**Current results on volume per atom, minimum optical phonon frequency and density of states near the Fermi level for crystals that contain molybdenum**

So far I have finished 12 crystals that contain molybdenum. The table shows their volume per atom, minimum optical phonon frequency and density of states near the Fermi level, all calculated with PBEsol in VASP.

```
crystal   structure  volume per atom (Å³)  min. optical phonon at Γ (cm⁻¹)  DOS within 0.2 eV of the Fermi level (states/eV per atom)
Al2Mo        P4/mmm                 18.73                              157                                                       0.49
NbCoRuMo       Pmmm                 13.96                              105                                                       1.07
Al6WMo       P4/mmm                 14.90                              111                                                       0.75
Al2Mo        I4/mmm                 15.10                              247                                                       0.92
NbMo5          Cmmm                 15.66                               75                                                       0.55
Ru2WMo       P4/mmm                 14.46                              123                                                       1.01
TaWMo2         Cmm2                 15.94                              102                                                       0.43
HfMoCN       P4/mmm                 10.91                              124                                                       0.59
NiRuMo6        Pm-3                 14.60                               87                                                       1.28
Ti2NiMo      P4/mmm                 14.22                              114                                                       0.91
CoMo2        I4/mcm                 13.60                              110                                                       1.06
Cu2Mo        P6/mmm                 12.63                               84                                                       0.86
```

As far as these results go, there is no clear link between minimum optical phonon frequency and volume per atom. Although Ru2WMo (123 cm⁻¹) and HfMoCN (124 cm⁻¹) are nearly equal in minimum optical phonon frequency, they differ clearly in volume per atom, with 14.46 Å³ and 10.91 Å³ respectively.